**Transverse speed of sound, band gap and Young's modulus of crystals of two elements**

For 9 crystals of two elements, we calculated the transverse speed of sound, band gap and Young's modulus with TPSS in VASP, and the results are gathered in the table below. The mean atomic mass follows from the formula and does not depend on the calculations.

| crystal | transverse speed of sound (km/s) | mean atomic mass (u) | band gap (eV) | Young's modulus (GPa) |
|---|---|---|---|---|
| BaI2 (fluorite) | 1.30 | 130.38 | 3.86 | 20.19 |
| KI (rock salt) | 1.35 | 83.00 | 4.24 | 13.34 |
| CdSe (zinc blende) | 1.66 | 95.69 | 0.71 | 40.76 |
| BaCl2 (fluorite) | 1.89 | 69.41 | 6.00 | 32.69 |
| InAs (zinc blende) | 2.15 | 94.87 | 0.00 | 64.20 |
| SnSe (rock salt) | 2.20 | 98.84 | 0.00 | 73.06 |
| InP (zinc blende) | 2.59 | 72.90 | 0.59 | 78.81 |
| AlP (zinc blende) | 4.56 | 28.98 | 1.68 | 121.96 |
| AlN (NiAs type) | 6.76 | 20.49 | 4.94 | 438.32 |

- Crystals with a higher transverse speed of sound mostly have a higher Young's modulus as well, although this is a tendency rather than a strict rule.
- An exception appears with KI and BaI2. The Young's modulus of KI is lower (13.34 GPa, against 20.19 GPa for BaI2), even though KI has the higher transverse speed of sound (1.35 km/s, against 1.30 km/s).
- Among these crystals, AlN has the highest Young's modulus, at 438.32 GPa, and KI the lowest Young's modulus, at 13.34 GPa.